# Band gaps of crystals of space group I-4m2 that contain indium

Using r2SCAN+rVV10 as implemented in VASP, the band gaps of 6 crystals of space group I-4m2 that contain indium were calculated. The results are shown below. The crystal structures had been relaxed with PBEsol before these calculations. The mean atomic mass is not a result of the calculations but follows directly from the formula.

```
crystal     mean atomic mass (u)  band gap (eV)
Na2AlIn                     46.9            0.0
Ga2InBi2P                  117.2            0.0
In5SbAs2P2                  90.8            0.2
Al2Ga2InP5                  46.3            1.6
NbInO4                      45.3            2.4
RbInH4                      34.1            3.8
```

In general, the mean atomic mass tends to be lower where the band gap is larger, though not in every case. For In5SbAs2P2 (band gap 0.2 eV, mean atomic mass 90.8 u) and Na2AlIn (band gap 0.0 eV, mean atomic mass 46.9 u), the tendency fails: the larger band gap belongs to In5SbAs2P2, yet its mean atomic mass is higher.